The table lists the surface energy, work function and mean nearest-neighbour distance of 9 films that contain aluminium, calculated with PBEsol in VASP.

```
crystal         crystal structure    film  surface energy (J/m²)  work function (eV)  mean nearest-neighbour distance (Å)
MgAl2Cu(001)                 Cmcm   3.5 Å                  1.611                 4.1                                 2.52
Al2CuIr(110)               P4/mmm  12.6 Å                  1.608                 4.8                                 2.53
ScTaAlGa(110)                Pmm2   4.7 Å                  1.603                 4.0                                 2.73
Al2Cu(110)                   Pmmm   4.3 Å                  1.082                 4.4                                 2.65
Al6In(100)                   C2/m  14.2 Å                  0.897                 4.0                                 2.79
Al3Ag(111)             Cu3Au type  11.6 Å                  0.771                 4.0                                 2.84
Mg4AlSb(11-20)               R-3m   7.0 Å                  0.681                 3.9                                 2.78
Al4BSb5(100)                 Imm2   6.3 Å                  0.666                 4.9                                 2.50
GaAlSb2(010)                   Cm   8.3 Å                  0.569                 4.6                                 2.71
```

A larger mean nearest-neighbour distance is, as a rule, accompanied by a smaller work function. Al3Ag(111) and Mg4AlSb(11-20) go against this tendency. The mean nearest-neighbour distance of Al3Ag(111) is larger (2.84 Å against 2.78 Å), yet its work function is larger: 4.0 eV against 3.9 eV. GaAlSb2(010) and MgAl2Cu(001) also break the tendency: GaAlSb2(010) has the larger mean nearest-neighbour distance (2.71 Å against 2.52 Å), yet its work function is larger (4.6 eV against 4.1 eV).